The table lists the maximum atomic spin moment and maximum gap near the Fermi level of 13 point defects in crystals that contain oxygen. All values were calculated with optB86b-vdW in VASP. These calculations use structures that were relaxed with r2SCAN.

```
crystal    crystal structure                                      defect  max. spin moment of an atom (μB)  max. gap near the Fermi level (eV)
HfTiO4                 I-4m2                Hf vacancy, cell of 29 atoms                               1.0                                2.20
ZrHf3O8                 Amm2  Hf vacancy (site 1 of 2), cell of 23 atoms                               0.6                                3.18
WSnO5                     C2                  Al-doped, cell of 28 atoms                               0.5                                2.12
ZrHf2TiO8              P-42m                Hf vacancy, cell of 23 atoms                               0.5                                2.89
K3NbO8                 I-42m                   N-doped, cell of 24 atoms                               0.5                                1.30
YNbO4                   C2/c          Y-on-Nb antisite, cell of 24 atoms                               0.4                                3.14
Sc2AlGaO6                 R3                  Sn-doped, cell of 40 atoms                               0.3                                3.18
CaMoO4                I4_1/a                  Sc-doped, cell of 48 atoms                               0.3                                3.10
Al2O3                   R-3c                  Hg-doped, cell of 70 atoms                               0.2                                4.29
BaCu2O2             I4_1/amd                  Cd-doped, cell of 30 atoms                               0.1                                0.94
BeO                 wurtzite                   H-doped, cell of 72 atoms                               0.1                                5.45
BaO2                  I4/mmm     far pair of B dopants, cell of 24 atoms                               0.1                                2.01
ZrTi3O8                 P2/m   O vacancy (site 2 of 4), cell of 47 atoms                               0.0                                2.26
```

The maximum gap near the Fermi level is largest for H-doped BeO (5.45 eV). It is smallest for Cd-doped BaCu2O2 (0.94 eV). In this table, knowing the maximum atomic spin moment of a crystal tells us little about its maximum gap near the Fermi level.